Films with (100) faces that contain oxygen: surface energy, mean nearest-neighbour distance, minimum direct gap and electron affinity

For 11 films with (100) faces that contain oxygen, the surface energy, mean nearest-neighbour distance, minimum direct gap and electron affinity were calculated with PBEsol using VASP 6.6.1, and the results are collected in the table below.

| crystal | crystal structure | film | surface energy (J/m²) | mean nearest-neighbour distance (Å) | minimum direct gap (eV) | electron affinity (eV) |
|---|---|---|---|---|---|---|
| SnSiO4(100) | I-4 | 7.9 Å | 0.39 | 1.6844 | 3.08 | 5.412 |
| NbAlO4(100) | C2/m | 5.8 Å | 0.69 | 1.8404 | 3.87 | 3.900 |
| ZrGeO4(100) | Cmmm | 6.5 Å | 0.72 | 1.8871 | 1.73 | 6.227 |
| AlGaO3(100) | C2/m | 5.8 Å | 0.73 | 1.8389 | 3.10 | 3.763 |
| GeSnO4(100) | I-4m2 | 3.9 Å | 0.75 | 1.8643 | 2.35 | 5.410 |
| TiO2(100) | P4_2/mnm | 9.2 Å | 0.81 | 1.8473 | 2.42 | 5.268 |
| HfSiO4(100) | P4/nbm | 5.0 Å | 0.82 | 1.7391 | 4.56 | 2.998 |
| LaCuSeO(100) | P4/nmm | 6.0 Å | 0.85 | 2.3200 | 1.05 | 2.387 |
| MgZn5O6(100) | C2 | 9.7 Å | 1.06 | 1.9239 | 1.48 | 4.692 |
| Mg2SnO4(100) | Pbam | 7.8 Å | 1.66 | 2.0047 | 1.89 | 4.799 |
| ZrHfO4(100) | P2_1 | 5.0 Å | 1.70 | 1.9984 | 3.43 | 3.905 |

The minimum direct gap and the mean nearest-neighbour distance tend to move in opposite directions: crystals with a larger minimum direct gap mostly show a smaller mean nearest-neighbour distance. NbAlO4(100) departs from this tendency: its minimum direct gap is larger than that of SnSiO4(100) (3.87 eV against 3.08 eV), yet its mean nearest-neighbour distance is larger (1.8404 Å against 1.6844 Å). Among these crystals, the minimum direct gap is largest for HfSiO4(100) (4.56 eV) and smallest for LaCuSeO(100) (1.05 eV).